**Work function and mean nearest-neighbour distance in films with (010) faces**

This table covers 9 films with (010) faces. It shows work function and mean nearest-neighbour distance. Each value is a rev-vdW-DF2 result from CP2K.

```
crystal           crystal structure                     film  work function (eV)  mean nearest-neighbour distance (Å)
Ti5Ni3Pd2(010)                    –  10 Å, Pd at the surface               4.773                               2.4866
Ge3Pb3S2O10(010)                  –   10 Å, S at the surface               6.063                               2.0307
RuTe2(010)                        –  13 Å, Te at the surface               4.786                               2.6190
TaNb3Ru4(010)                     –  12 Å, Nb at the surface               4.633                               2.6410
NiSi2P3(010)                      –   11 Å, P at the surface               5.702                               2.2468
Ti5Co2Ni3(010)                    –  10 Å, Co at the surface               4.435                               2.4253
Ti4PtSi2Ge(010)                   –   7 Å, Pt at the surface               4.255                               2.5870
PdSn(010)                      Pnma                    7.9 Å               4.457                               2.7073
Pt2SiGe(010)                 Pmc2_1                   12.0 Å               4.875                               2.4230
```

- Crystals with a larger work function mostly have a smaller mean nearest-neighbour distance. The trend is not strict.
- RuTe2(010) goes against this. Its work function is larger than that of Ti5Co2Ni3(010), 4.786 eV against 4.435 eV. Yet its mean nearest-neighbour distance is larger: 2.6190 Å against 2.4253 Å.
- Compare the two ends. PdSn(010) shows the largest mean nearest-neighbour distance, 2.7073 Å. Ge3Pb3S2O10(010) shows the smallest mean nearest-neighbour distance, 2.0307 Å.